**Values of density of states near the Fermi level and distance to the site's neighbours for point defects in crystals that contain titanium**

Calculations with PBEsol in VASP 6.6.1 yield the density of states near the Fermi level and distance to the site's neighbours of the 8 point defects in crystals that contain titanium in the table.

| crystal | crystal structure | defect | DOS within 0.4 eV of the Fermi level (states/eV per atom) | mean distance to neighbours (Å) |
|---|---|---|---|---|
| TiAu2 | I4/mmm | 20% Ta | 0.674 | 2.81 |
| TiSi | Cmmm | 25% Ge | 0.617 | 2.75 |
| Ti4AlSi3 | Pm | 8.33% Ga | 0.533 | 2.60 |
| Zr4TiCN4 | Immm | 25% O | 0.395 | 2.30 |
| HfTiSi2 | Cm | 12.5% Ge | 0.350 | 2.65 |
| TiNbSi2Ge2 | C2 | 16.7% W | 0.329 | 2.71 |
| ZrTiSe4 | – | 16.7% Al, sheet | 0.178 | 2.58 |
| Sr2TiNbO6 | P4/mmm | 8.33% N | 0.147 | 1.94 |

- On the whole, the density of states near the Fermi level rises with the distance to the site's neighbours, though not in every case.
- The tendency does not hold for TiNbSi2Ge2 with 16.7% W and Ti4AlSi3 with 8.33% Ga: the distance to the site's neighbours of TiNbSi2Ge2 with 16.7% W is larger (2.71 Å against 2.60 Å), but its density of states near the Fermi level, 0.329 states/eV per atom, is lower than that of Ti4AlSi3 with 8.33% Ga, 0.533 states/eV per atom.
- No crystal in the table exceeds the density of states near the Fermi level of TiAu2 with 20% Ta (0.674 states/eV per atom), and none falls below that of Sr2TiNbO6 with 8.33% N (0.147 states/eV per atom).